Computed distance to the site's neighbours, change in volume per atom and maximum atomic spin moment in silicon-doped crystals

The following table gives the distance to the site's neighbours, change in volume per atom and maximum atomic spin moment of 7 silicon-doped crystals. Every value in it was calculated with PBE in VASP.

```
crystal   crystal structure                      defect  mean distance to neighbours (Å)  change in volume (%)  max. spin moment of an atom (μB)
Mg2PBr                  R3m  Si-doped, cell of 28 atoms                             2.58                  1.38                             0.156
Sc2InN3              I4/mmm  Si-doped, cell of 30 atoms                             2.52                  5.85                             0.184
CrAl3O6                  R3  Si-doped, cell of 40 atoms                             1.84                  0.26                             3.040
CoMoGe                P-62m  Si-doped, cell of 27 atoms                             2.49                 -0.68                             0.843
GaFeO3                  R32  Si-doped, cell of 40 atoms                             1.84                 -2.46                             3.941
RbNa2BO3               Pmmn  Si-doped, cell of 28 atoms                             1.64                  4.76                             0.145
Ag3SbS3                 R3c  Si-doped, cell of 28 atoms                             2.17                 -0.67                             0.217
```

I find the largest change in volume per atom for Si-doped Sc2InN3, at 5.85 %, and the smallest for Si-doped GaFeO3, at -2.46 %. If I compare two crystals from the table, the one with the larger change in volume per atom more often than not has the smaller maximum atomic spin moment. I would point to Si-doped Sc2InN3 and Si-doped Mg2PBr as a case that goes against this. Although Si-doped Sc2InN3 has the larger change in volume per atom (5.85 %, compared with 1.38 %), its maximum atomic spin moment (0.184 μB) is larger than that of Si-doped Mg2PBr (0.156 μB).